Crystals of space group P6_3/mmc that contain oxygen: calculated minimum direct gap and volume per atom

The values below are minimum direct gap and volume per atom of 9 crystals of space group P6_3/mmc that contain oxygen, computed with r2SCAN as implemented in VASP 6.6.1. The mean atomic mass is not a calculated result but follows from the formula.

```
crystal  mean atomic mass (u)  minimum direct gap (eV)  volume per atom (Å³)
LiAlO2                   16.5                      4.5                   9.7
LiGaO2                   27.2                      3.5                  10.8
HfPbO3                   86.7                      3.5                  14.5
ScAgO2                   46.2                      3.1                  13.9
ScInO3                   41.6                      2.9                  13.0
BaTiO3                   46.6                      2.1                  14.7
ScBiO3                   60.4                      2.0                  15.3
KLaO2                    52.5                      1.8                  22.2
ZnO                      40.7                      1.5                  11.4
```

- The volume per atom ranges from 9.7 Å³ for LiAlO2 to 22.2 Å³ for KLaO2.
- In this table, mean atomic mass and volume per atom tend to rise together.
- The tendency does not hold for HfPbO3 and KLaO2. With 86.7 u against 52.5 u, HfPbO3 leads in mean atomic mass, while its volume per atom of 14.5 Å³ is smaller than the 22.2 Å³ of KLaO2.